**Calculated elastic constant C44, Debye temperature and maximum zone-centre phonon frequency without LO shift for crystals that contain tin**

The table below lists the elastic constant C44, Debye temperature and maximum zone-centre phonon frequency without LO shift of 13 crystals that contain tin, all calculated with PBEsol in the unnamed code.

```
crystal	structure	C44 (GPa)	elastic Debye temperature (K)	max. phonon at Γ, no LO shift (cm⁻¹)
GeSn4Te5	I4	12.00	217.2	116
InSn	NiAs type	14.71	124.9	126
Th5Sn3	P6_3/mcm	30.59	199.8	157
AgSnBi	R-3m	20.60	144.2	160
InNiSn	half-Heusler	40.54	283.1	180
CoCuSn4	P4/mmm	32.82	253.7	187
Cd2SnS3	P-3m1	35.81	279.0	252
CdSnAsP	R3m	17.44	226.2	316
Mn3Ge2Sn	P6/mmm	79.42	449.9	317
Cd2SiSnP4	I-4	46.23	323.3	453
Be2GeSnAs4	I-4	57.63	365.2	556
TiSnPb2O6	P4mm	37.87	351.7	749
SnN3	R-3m	49.82	432.5	996
```

Of all the entries, Mn3Ge2Sn comes out with the highest Debye temperature (449.9 K) and InSn with the lowest Debye temperature (124.9 K). Broadly speaking, crystals whose elastic constant C44 is higher mostly have a higher Debye temperature too. Comparing Th5Sn3 and CdSnAsP shows an exception. The elastic constant C44 is higher for Th5Sn3 (30.59 GPa) than for CdSnAsP (17.44 GPa). The Debye temperature, however, is lower for Th5Sn3 (199.8 K) than for CdSnAsP (226.2 K).

Calculations of this kind do not show whether all of these crystals can be made, and some of them exist only on paper.